All values below come from PET-OMAD-S calculations in UPET 0.3.1 and give the c-axis thermal expansion coefficient at 300 K and Poisson's ratio of 11 crystals of space group R-3m.

```
crystal  c-axis thermal expansion coefficient at 300 K (×10⁻⁶/K)  Poisson's ratio
CsBiSe2                                                     99.4           0.2855
NaBiS2                                                      34.8           0.2437
NaScSe2                                                     20.9           0.2456
MgZnO2                                                      12.4           0.2862
YCuO2                                                       11.8           0.3088
Rh                                                          11.2           0.2723
KLaO2                                                        9.2           0.2121
CaMgO2                                                       8.4           0.2322
SiGe                                                         7.4           0.2499
Ir                                                           7.1           0.2632
GaInN2                                                       5.6           0.3014
```

At the top in Poisson's ratio stands YCuO2 with 0.3088, at the bottom KLaO2 with 0.2121. In this set, Poisson's ratios do not follow c-axis thermal expansion coefficients at 300 K in any clear way.